I ran 12 crystals of space group P4mm through GPAW at the HSE06@PBE level. The table gives their band gaps. The structures were relaxed first, with PBE+D3(BJ). These calculations used them as they were. The mean atomic mass column comes straight from the formula, not from the calculations.

```
crystal	band gap (eV)	mean atomic mass (u)
Ca2CdSnCl8	3.0	50
Ba2SnPbH8	0.6	51
AlBiO3	3.0	57
NaNbSb2O6	1.6	46
ZrPbI2O2	2.1	97
ZrPbBr2O2	3.1	82
BaZrI2O2	2.1	86
MgSn5O6	1.0	59
MgSnO3	2.8	38
Ba2SnPbCl8	4.0	74
LaBiI2O2	2.4	106
Zn2CdSn3O6	1.4	58
```

For band gap, Ba2SnPbCl8 is at the top with 4.0 eV. Ba2SnPbH8 is at the bottom with 0.6 eV. There is no clear trend between band gap and mean atomic mass in these crystals.